Table of bismuth-doped crystals with computed change in volume per atom and maximum gap near the Fermi level

Here we have 13 bismuth-doped crystals. Their change in volume per atom and maximum gap near the Fermi level were computed with PBE, using CP2K 2026.2.

```json
[
  {"crystal": "Si4Ge5Sn", "crystal structure": "Cm", "defect": "Bi-doped, cell of 30 atoms", "change in volume (%)": 2.8, "max. gap near the Fermi level (eV)": 0.209},
  {"crystal": "GeO2", "crystal structure": "P4_2/mnm", "defect": "Bi-doped, cell of 24 atoms", "change in volume (%)": 8.1, "max. gap near the Fermi level (eV)": 0.260},
  {"crystal": "SnS2", "crystal structure": "Fd-3m", "defect": "Bi-doped, cell of 24 atoms", "change in volume (%)": 1.9, "max. gap near the Fermi level (eV)": 0.336},
  {"crystal": "Pb5Se3S2", "crystal structure": "C2/m", "defect": "Bi-doped, cell of 30 atoms", "change in volume (%)": 0.0, "max. gap near the Fermi level (eV)": 0.338},
  {"crystal": "PbTe", "crystal structure": "rock salt", "defect": "Bi-doped, cell of 32 atoms", "change in volume (%)": -0.2, "max. gap near the Fermi level (eV)": 0.419},
  {"crystal": "TeSe5", "crystal structure": "P1", "defect": "Bi-doped, cell of 30 atoms", "change in volume (%)": -1.2, "max. gap near the Fermi level (eV)": 0.441},
  {"crystal": "HfGeSn2O8", "crystal structure": "Cmm2", "defect": "Bi-doped, cell of 24 atoms", "change in volume (%)": 3.3, "max. gap near the Fermi level (eV)": 0.748},
  {"crystal": "Al4SbAs3", "crystal structure": "Pmm2", "defect": "Bi-doped, cell of 32 atoms", "change in volume (%)": 0.6, "max. gap near the Fermi level (eV)": 0.826},
  {"crystal": "CsCaYTe3", "crystal structure": "Cmcm", "defect": "Bi-doped, cell of 36 atoms", "change in volume (%)": 0.6, "max. gap near the Fermi level (eV)": 1.025},
  {"crystal": "MgZnO2", "crystal structure": "P4/mmm", "defect": "Bi-doped, +3% biaxial strain in the (001) plane, cell of 32 atoms", "change in volume (%)": 4.6, "max. gap near the Fermi level (eV)": 1.072},
  {"crystal": "SrTiO3", "crystal structure": "cubic perovskite", "defect": "Bi-doped, cell of 40 atoms", "change in volume (%)": 0.1, "max. gap near the Fermi level (eV)": 1.976},
  {"crystal": "CdF2", "crystal structure": "fluorite", "defect": "Bi-doped, cell of 24 atoms", "change in volume (%)": 4.5, "max. gap near the Fermi level (eV)": 3.128},
  {"crystal": "LuSc2F9", "crystal structure": "Cmmm", "defect": "Bi-doped, cell of 24 atoms", "change in volume (%)": 6.7, "max. gap near the Fermi level (eV)": 5.654}
]
```

Of all entries, Bi-doped LuSc2F9 has the largest maximum gap near the Fermi level, at 5.654 eV, and Bi-doped Si4Ge5Sn the smallest, at 0.209 eV. There is no obvious pattern linking the change in volume per atom to the maximum gap near the Fermi level in these results.